# Crystals that contain nitrogen: longitudinal speed of sound, Poisson's ratio and shear modulus

Calculations with MACE-MPA-0+D3(BJ) in MACE gave the longitudinal speed of sound, Poisson's ratio and shear modulus shown here. The set covers 11 crystals that contain nitrogen.

| crystal | longitudinal speed of sound (km/s) | Poisson's ratio | shear modulus (GPa) |
|---|---|---|---|
| YSc7In4N12 (I4mm) | 7.769 | 0.2217 | 128.22 |
| Y2InN3 (C2/m) | 6.582 | 0.2471 | 97.59 |
| Al2InSi3C3N3 (P31m) | 9.096 | 0.2514 | 114.39 |
| AlGa4InN6 (Cm) | 7.044 | 0.2576 | 95.43 |
| B6As5N (P31m) | 7.213 | 0.2650 | 83.61 |
| Al2B3PN4 (Imm2) | 10.563 | 0.2693 | 116.55 |
| HfGeN2O (Cm) | 4.720 | 0.2779 | 43.59 |
| Al2Ga6P7N (Pm) | 6.156 | 0.2993 | 41.81 |
| Y2AlGaIn2N6 (Pm) | 6.267 | 0.3085 | 74.13 |
| ZrHf5N6O3 (Cm) | 5.380 | 0.3106 | 83.26 |
| Zr3Hf3S2N6O (Cm) | 5.636 | 0.3237 | 67.18 |

In most cases, where the shear modulus is higher, the Poisson's ratio is lower. Compare ZrHf5N6O3 and HfGeN2O. ZrHf5N6O3 has the higher shear modulus, 83.26 GPa against 43.59 GPa. Its Poisson's ratio, 0.3106, is still higher than the 0.2779 of HfGeN2O. Mean Poisson's ratio: 0.3041 for the 3 crystals that contain oxygen, 0.2650 for the others.